All of the numbers in the following table come from calculations with mBEEF, run in VASP. They give the effective electron mass, minimum direct gap, volume per atom and effective hole mass of 8 crystals that contain nitrogen.

```
crystal    structure  electron mass (mₑ)  minimum direct gap (eV)  volume per atom (Å³)  hole mass (mₑ)
ScAlIn2N4       P2/m                0.17                     1.82                11.283             0.5
InBN2          P-4m2                0.18                     1.14                 9.961             0.4
Ca2AuN           R3m                0.20                     0.95                20.886             3.1
LuScIn2N4       P2/m                0.22                     2.45                12.555             0.4
Al2GaP2N        Imm2                0.26                     1.21                16.700             0.4
YScIn2N4         R3m                0.44                     1.78                12.851             0.4
Ba2AuN           R3m                0.45                     1.14                28.596             1.3
KN3             R-3m                0.98                     4.62                20.456             2.5
```

The effective hole mass and the volume per atom generally go up together here: where the effective hole mass is larger, the volume per atom is usually larger too. An exception can be found in ScAlIn2N4 and Al2GaP2N. With 0.5 mₑ, ScAlIn2N4 has a larger effective hole mass than Al2GaP2N with 0.4 mₑ, yet its volume per atom (11.283 Å³) is smaller than the volume per atom of Al2GaP2N (16.700 Å³). Reading down the column, we find that the volume per atom is largest for Ba2AuN, at 28.596 Å³, and smallest for InBN2, at 9.961 Å³.